# Point defects in crystals that contain sulfur: defect formation energy, maximum shift of a host atom, outward shift of the neighbours and gap between filled and empty levels

We look at the defect formation energy, maximum shift of a host atom, outward shift of the neighbours and gap between filled and empty levels of 13 point defects in crystals that contain sulfur. The numbers are calculated, not measured. The method is PBE, and the program is GPAW.

```
crystal     crystal structure                                                                 defect  defect formation energy (eV)  max. shift of a host atom (Å)  mean outward shift of neighbours (Å)  gap between filled and empty levels (eV)
HfSn2Se2S4                  –             Sn vacancy (next to 3 S and 3 Se), sheet, cell of 26 atoms                          2.31                          2.341                                 -0.38                                       0.5
GaInS2                      –                                    Ga vacancy, sheet, cell of 35 atoms                          2.65                          1.319                                 -0.56                                       0.0
ZrSn3S8                  R-3m                                           Sn vacancy, cell of 23 atoms                          2.07                          0.829                                 -0.17                                       0.9
Sn4SeS7                   R3m                              S vacancy (site 3 of 3), cell of 23 atoms                          1.38                          0.607                                  0.07                                       0.1
SiS2                    I-42d                                            S vacancy, cell of 29 atoms                          1.17                          0.579                                 -0.35                                       2.8
ZnS                  wurtzite  S vacancy, −0.5% biaxial strain in the (0001) plane, cell of 35 atoms                          1.92                          0.522                                 -0.21                                       2.0
GeS2                    I-42d                                            S vacancy, cell of 23 atoms                          0.83                          0.495                                 -0.34                                       1.6
Ga2Cu2Se3S                 C2                                           Ga vacancy, cell of 31 atoms                          2.41                          0.179                                 -0.10                                       0.0
Li2Be2GeS                P4mm                                            S vacancy, cell of 23 atoms                          3.08                          0.093                                 -0.01                                       0.0
Ga2SeS                      –                              Se-on-S antisite, sheet, cell of 48 atoms                          0.10                          0.068                                  0.00                                       1.8
WSeS                        –                              S-on-Se antisite, sheet, cell of 36 atoms                         -0.47                          0.049                                 -0.01                                       1.7
Cd2HgSeS2                P3m1             Hg-on-Cd antisite (next to 3 S and 1 Se), cell of 24 atoms                          0.90                          0.046                                  0.03                                       0.1
MnGa2S4                   I-4                      Mn-on-Ga antisite (site 1 of 2), cell of 35 atoms                          1.15                          0.036                                  0.03                                       0.0
```

The largest outward shift of the neighbours in the table is that of the S vacancy in Sn4SeS7. The smallest is that of the Ga vacancy in GaInS2. The maximum shift of a host atom and the outward shift of the neighbours tend to move in opposite directions. A larger maximum shift of a host atom mostly comes with a smaller outward shift of the neighbours. An exception appears with the S vacancy in Sn4SeS7 and the S vacancy in Li2Be2GeS. Of the two, the S vacancy in Sn4SeS7 has the larger maximum shift of a host atom: 0.607 Å versus 0.093 Å. Its outward shift of the neighbours, however, is larger: 0.07 Å versus -0.01 Å.